**Calculated electron affinity and minimum direct gap for films with (11-20) faces**

We look at 11 films with (11-20) faces. Their electron affinity and minimum direct gap were calculated with PBE+D3(BJ). The code was CP2K 2026.2. Before these calculations, the structures had been relaxed with PBE.

```
crystal	crystal structure	film	electron affinity (eV)	minimum direct gap (eV)
GaInAsN(11-20)	P3m1	5.7 Å	4.7	0.703
Al3As2P(11-20)	P3m1	10.0 Å	4.6	1.079
GaIn4Sb5(11-20)	R3m	7.0 Å	4.3	0.620
GaIn4P5(11-20)	R3m	8.3 Å	4.1	1.333
LiAlS2(11-20)	R3m	9.5 Å	4.0	2.289
Ga3SbAs2(11-20)	P3m1	8.4 Å	3.8	0.961
ZnCdSe2(11-20)	P3m1	4.2 Å	3.6	2.421
GaInAs2(11-20)	P3m1	4.2 Å	3.5	1.784
BaMgC2O6(11-20)	R-3m	7.6 Å	2.6	3.793
KBrO3(11-20)	R3m	12.1 Å	2.5	4.131
SnC(11-20)	wurtzite	5.4 Å, H-capped	2.0	3.428
```

There is a tendency here. A larger minimum direct gap mostly means a smaller electron affinity. Compare GaIn4P5(11-20) with Ga3SbAs2(11-20). GaIn4P5(11-20) has the larger minimum direct gap: 1.333 eV against 0.961 eV. Its electron affinity is larger, though: 4.1 eV against 3.8 eV. GaInAsN(11-20) has the largest electron affinity, at 4.7 eV. SnC(11-20) has the smallest, at 2.0 eV.